# Band gap on the k-point mesh and formation energy for a set of crystals that contain manganese

For 8 crystals that contain manganese, the table gives the band gap on the k-point mesh and formation energy as obtained from PBE+U calculations carried out with VASP 6.6.1. Gaps under 0.1 eV are given as zero.

<table>
<tr><th>crystal</th><th>gap on the k-point mesh (eV)</th><th>formation energy (eV/atom)</th></tr>
<tr><td>MgMnSiO4 (Pnma)</td><td>3.20</td><td>-2.92</td></tr>
<tr><td>Ho2MnO4 (Cmce)</td><td>1.46</td><td>-3.23</td></tr>
<tr><td>EuMnS2 (Pnma)</td><td>1.16</td><td>-1.59</td></tr>
<tr><td>MnCuOF3 (P2_1)</td><td>0.63</td><td>-2.08</td></tr>
<tr><td>MnTlAg2F7 (Imma)</td><td>0.33</td><td>-2.04</td></tr>
<tr><td>MnFe3Cu4O8 (R-3m)</td><td>0.00</td><td>-1.37</td></tr>
<tr><td>MnNiPb2O5 (Ima2)</td><td>0.00</td><td>-1.38</td></tr>
<tr><td>GdHfMn4 (P6_3/mmc)</td><td>0.00</td><td>0.01</td></tr>
</table>

Of the crystals listed, GdHfMn4 has the highest formation energy, 0.01 eV/atom, and Ho2MnO4 the lowest, -3.23 eV/atom. There is a general tendency in the table for the formation energy to be lower when the band gap on the k-point mesh is larger.

MgMnSiO4 and Ho2MnO4 go against this trend. MgMnSiO4 has the larger band gap on the k-point mesh of the two (3.20 eV against 1.46 eV), yet its formation energy, -2.92 eV/atom, is higher than that of Ho2MnO4, -3.23 eV/atom. The 5 crystals that contain oxygen have a mean formation energy of -2.20 eV/atom, compared with -1.21 eV/atom for the rest.